# Results for films with (010) faces: electron affinity, ionisation energy and band gap

For 10 films with (010) faces, the table gives the electron affinity, ionisation energy and band gap. These are calculated values, obtained with PBEsol in Quantum ESPRESSO.

```
crystal           crystal structure    film  electron affinity (eV)  ionisation energy (eV)  band gap (eV)
Sr2ZnWO6(010)                P2_1/c   5.6 Å                     2.1                     5.2           3.10
ScAlGaN3(010)                  Imm2   4.3 Å                     2.5                     4.5           1.96
KAgO2(010)                   P2_1/c   3.7 Å                     2.6                     3.9           1.29
Ba2Bi2Se3O2(010)               C2/m   8.3 Å                     3.0                     4.4           1.47
Li2AlGaO4(010)                 C2/m   5.7 Å                     3.1                     6.2           3.08
CaZnF4(010)                    Cmmm  10.6 Å                     3.3                     7.6           4.32
ZnCd3Se3S(010)                   Cm   4.2 Å                     3.7                     6.0           2.31
AlGa3As3P(010)                   Cm   4.0 Å                     3.8                     5.4           1.65
MgZnO2(010)                    C2/m   4.5 Å                     4.3                     4.5           0.17
TiPdSi2(010)                 Pmc2_1   4.8 Å                     4.6                     4.8           0.19
```

If you sort the crystals by band gap, the ionisation energy mostly increases along with it, though a few crystals break the pattern. Compare Sr2ZnWO6(010) and ZnCd3Se3S(010). The band gap is larger for Sr2ZnWO6(010) (3.10 eV against 2.31 eV), but the ionisation energy of Sr2ZnWO6(010) is lower (5.2 eV against 6.0 eV), contrary to the trend.